# Point defects in crystals that contain silicon: calculated outward shift of the neighbours, density of states near the Fermi level and maximum shift of a host atom

We have now completed PBE calculations in Quantum ESPRESSO for 12 point defects in crystals that contain silicon, and the table below gives the resulting outward shift of the neighbours, density of states near the Fermi level and maximum shift of a host atom for each of them.

| crystal | crystal structure | defect | mean outward shift of neighbours (Å) | DOS within 0.4 eV of the Fermi level (states/eV per atom) | max. shift of a host atom (Å) |
|---|---|---|---|---|---|
| Si3GeSn2C4 | Cm | Ge-on-Si antisite (site 2 of 3), cell of 30 atoms | 0.10 | 0.16 | 0.282 |
| CaMnSi | P4/nmm | Ca vacancy, cell of 23 atoms | -0.01 | 0.76 | 0.154 |
| TiNbSi4 | Amm2 | Si vacancy (site 3 of 4), cell of 29 atoms | -0.03 | 0.33 | 0.165 |
| SrAuSi3 | I4mm | Sr vacancy, cell of 24 atoms | -0.03 | 0.34 | 0.079 |
| VFeCoSi | F-43m | Co-on-V antisite, cell of 32 atoms | 0.02 | 0.74 | 0.020 |
| Ti3NbSi4 | Pmmm | Si vacancy (site 2 of 2), cell of 31 atoms | -0.03 | 0.69 | 0.114 |
| SiGe2Pb3 | P3m1 | Ge-on-Pb antisite (next to 1 Ge and 3 Si), cell of 24 atoms | -0.20 | 0.19 | 0.230 |
| W3Si4Ge2 | I4/mmm | Si vacancy (next to 4 Ge, 1 Si and 5 W), cell of 35 atoms | -0.04 | 0.29 | 0.235 |
| Pd6Si2Ge | P3 | Si vacancy (site 2 of 2), cell of 26 atoms | -0.04 | 0.36 | 0.199 |
| ZrMoSi | Fmmm | Si vacancy, cell of 23 atoms | -0.03 | 0.78 | 0.122 |
| NbPd2MoSi2 | Pmn2_1 | Si-on-Nb antisite, cell of 24 atoms | -0.01 | 0.61 | 0.161 |
| Ti2SiGe | Pmmm | Si-on-Ti antisite (site 2 of 2), cell of 32 atoms | 0.01 | 0.65 | 0.201 |

The largest maximum shift of a host atom in the table belongs to the Ge-on-Si antisite in Si3GeSn2C4 (0.282 Å), and the smallest to the Co-on-V antisite in VFeCoSi (0.020 Å). The table suggests that a larger maximum shift of a host atom goes, more often than not, with a lower density of states near the Fermi level. The comparison between the Ca vacancy in CaMnSi and the Sr vacancy in SrAuSi3 runs the other way. Although the maximum shift of a host atom of the Ca vacancy in CaMnSi is larger, at 0.154 Å against 0.079 Å, its density of states near the Fermi level is higher, at 0.76 states/eV per atom against 0.34 states/eV per atom.